For 8 films with (110) faces, the ionisation energy, band gap and electron affinity were calculated with PBE+D4 in VASP. The results follow. The structures used here are those obtained by relaxation with PBEsol.

```
crystal      crystal structure                   film  ionisation energy (eV)  band gap (eV)  electron affinity (eV)
RbBr(110)            CsCl type                 11.5 Å                     5.1           3.66                   1.475
Rb2IBr(110)             P4/mmm                  7.1 Å                     5.7           4.12                   1.608
RbI(110)             CsCl type                 18.5 Å                     4.9           3.27                   1.670
Si2N2O(110)             Cmc2_1                 14.1 Å                     6.7           3.74                   2.962
ZnSe(110)          zinc blende                  4.0 Å                     5.7           2.45                   3.288
AlN(110)             rock salt                 11.5 Å                     4.5           1.17                   3.356
In2AsP(110)                  –  9 Å, P at the surface                     5.1           0.92                   4.173
In2O3(110)                C2/m                 12.7 Å                     5.9           0.99                   4.961
```

The band gap and the electron affinity broadly move in opposite directions across the table. An exception is Rb2IBr(110). With a larger band gap than RbBr(110) (4.12 eV and 3.66 eV), it has the larger electron affinity (1.608 eV and 1.475 eV). The largest band gap in the table belongs to Rb2IBr(110) (4.12 eV), the smallest to In2AsP(110) (0.92 eV). Averaged over the 3 crystals that contain rubidium, the band gap is 3.68 eV. The remaining crystals average 1.85 eV.